Crystals of three elements compared by densities of states near the Fermi level

This entry covers 10 crystals of three elements. Their densities of states near the Fermi level come from MS2 calculations run in GPAW. Each crystal structure had first been relaxed with PBEsol, and these calculations build on that. Unlike the other columns, the mean atomic mass is not computed but simply read off from the formula.

| crystal | DOS within 0.2 eV of the Fermi level (states/eV per atom) | mean atomic mass (u) |
|---|---|---|
| ZrTaSi2 (P2_1/m) | 0.446 | 82 |
| ScCrC2 (P6_3/mmc) | 0.415 | 30 |
| CuSbS2 (R-3m) | 0.142 | 62 |
| HfVN2 (P-6m2) | 0.440 | 64 |
| NiPtGe2 (Pmn2_1) | 0.278 | 100 |
| GaCuO2 (R3m) | 0.353 | 41 |
| ZrCrN2 (P4/mmm) | 0.316 | 43 |
| MnGaPt2 (Heusler) | 0.469 | 129 |
| Al4CuIr (P4/mmm) | 0.409 | 61 |
| HfAlAu2 (Heusler) | 0.299 | 150 |

The mean atomic mass and the density of states near the Fermi level vary largely independently of each other across the table. The highest density of states near the Fermi level belongs to MnGaPt2, and the lowest to CuSbS2.